Here we compare minimum optical phonon frequency, effective hole mass and density for 17 crystals of space group I-4. The values come from calculations with PBE, run in VASP 6.6.1. One column is different. The mean atomic mass comes from the formula, not from the calculations.

| crystal | min. optical phonon at Γ (cm⁻¹) | hole mass (mₑ) | mean atomic mass (u) | density (g/cm³) |
|---|---|---|---|---|
| Ga2CdTe4 | 50 | 0.2 | 108.89 | 5.4 |
| MgZnCd2Te4 | 41 | 0.2 | 103.11 | 5.0 |
| ZnHgSiSe4 | 44 | 0.8 | 87.13 | 5.4 |
| GeSnSe4 | 41 | 0.5 | 84.54 | 4.4 |
| AlGaAg2Se4 | 28 | 0.2 | 78.54 | 5.1 |
| GaPSe4 | 49 | 0.7 | 69.43 | 4.1 |
| ZnAl2Se4 | 80 | 0.4 | 62.18 | 4.2 |
| Ga2CdS4 | 79 | 0.5 | 54.30 | 3.8 |
| CsLiTeO4 | 62 | 2.8 | 47.35 | 3.7 |
| Si9Pb | 97 | 0.2 | 46.00 | 3.5 |
| InPS4 | 76 | 0.9 | 45.67 | 2.9 |
| Al2CuAgS4 | 52 | 0.9 | 44.20 | 3.6 |
| ZrHfSi2O8 | 164 | 1.5 | 37.82 | 6.3 |
| Si9Sn | 122 | 0.2 | 37.15 | 2.8 |
| Al5AsP4 | 138 | 0.3 | 33.37 | 2.6 |
| Al4GaP5 | 134 | 0.3 | 33.25 | 2.6 |
| Si9Ge | 149 | 0.2 | 32.54 | 2.6 |

There is a tendency here. Crystals with a higher minimum optical phonon frequency mostly show a lower mean atomic mass. One exception is Ga2CdTe4 compared with AlGaAg2Se4. The minimum optical phonon frequency of Ga2CdTe4 is higher (50 cm⁻¹ against 28 cm⁻¹). Its mean atomic mass, 108.89 u, is still higher than the 78.54 u of AlGaAg2Se4. Here is a group series: Si9Ge 149 cm⁻¹, Si9Sn 122 cm⁻¹, Si9Pb 97 cm⁻¹. The minimum optical phonon frequency decreases from each crystal to the next. Compare the two ends. ZrHfSi2O8 shows the highest minimum optical phonon frequency, 164 cm⁻¹. AlGaAg2Se4 shows the lowest minimum optical phonon frequency, 28 cm⁻¹.